Calculated distance to the site's neighbours, substitution energy and maximum atomic spin moment for point defects in crystals that contain chlorine

Here are 9 point defects in crystals that contain chlorine, each with its distance to the site's neighbours, substitution energy and maximum atomic spin moment as calculated by PBEsol. The calculations were run in the unnamed plane-wave code.

```
crystal    crystal structure                                                               defect  mean distance to neighbours (Å)  substitution energy (eV)  max. spin moment of an atom (μB)
Li6BrClO2             P4/mmm                                           Ni-doped, cell of 30 atoms                             1.94                      3.29                             0.707
LiCl                    Immm  Se-doped, +1.5% biaxial strain in the (110) plane, cell of 54 atoms                             2.63                      3.50                             0.458
Cu2WP2Cl2                  –                                    Ta-doped, sheet, cell of 28 atoms                             2.33                     -0.97                             0.134
Rb3Cr2Cl9           P6_3/mmc                                           Re-doped, cell of 28 atoms                             2.37                      3.01                             2.550
Th2BrN2Cl             P2_1/m                                            S-doped, cell of 24 atoms                             3.47                      1.95                             0.152
Cs6Cl4O                 R-3c                                            S-doped, cell of 44 atoms                             3.51                      2.79                             0.222
Ac2BrClO2               P4mm                                            S-doped, cell of 24 atoms                             3.59                      2.99                             0.602
K2BrClO6                 R3m                                           Se-doped, cell of 40 atoms                             1.68                     -1.33                             0.161
K3I2Cl                 P-3m1                                            S-doped, cell of 24 atoms                             3.31                      2.78                             0.743
```

The distance to the site's neighbours does not appear to follow the substitution energy in any clear way for this set of crystals. All defects are treated as neutral, with energies given for atoms exchanged with the pure elements.